Below are calculated Debye temperature and mean nearest-neighbour distance for 10 crystals of space group Pm that contain nitrogen. The calculations used SevenNet-0 and ran in SevenNet 0.13.0.

| crystal | elastic Debye temperature (K) | mean nearest-neighbour distance (Å) |
|---|---|---|
| Si2Ge3SnN8 | 536 | 1.81 |
| HfSi5N8 | 560 | 1.76 |
| Si3Ge2SnN8 | 570 | 1.79 |
| Hf2GeN4 | 321 | 1.96 |
| Al5B3N8 | 913 | 1.70 |
| GeSn2N4 | 345 | 1.96 |
| Hf5GeN8 | 306 | 2.01 |
| YAl4Ga4InN10 | 558 | 2.10 |
| Si2GeSn3N8 | 410 | 1.85 |
| La2C2BrN4Cl | 310 | 1.88 |

The mean nearest-neighbour distance ranges from 1.70 Å for Al5B3N8 up to 2.10 Å for YAl4Ga4InN10. There is a clear trend. A higher Debye temperature tends to come with a smaller mean nearest-neighbour distance. A few crystals may break it. The tendency does not hold for YAl4Ga4InN10 and La2C2BrN4Cl. With 558 K against 310 K, YAl4Ga4InN10 has the higher Debye temperature, but with 2.10 Å against 1.88 Å, its mean nearest-neighbour distance is larger.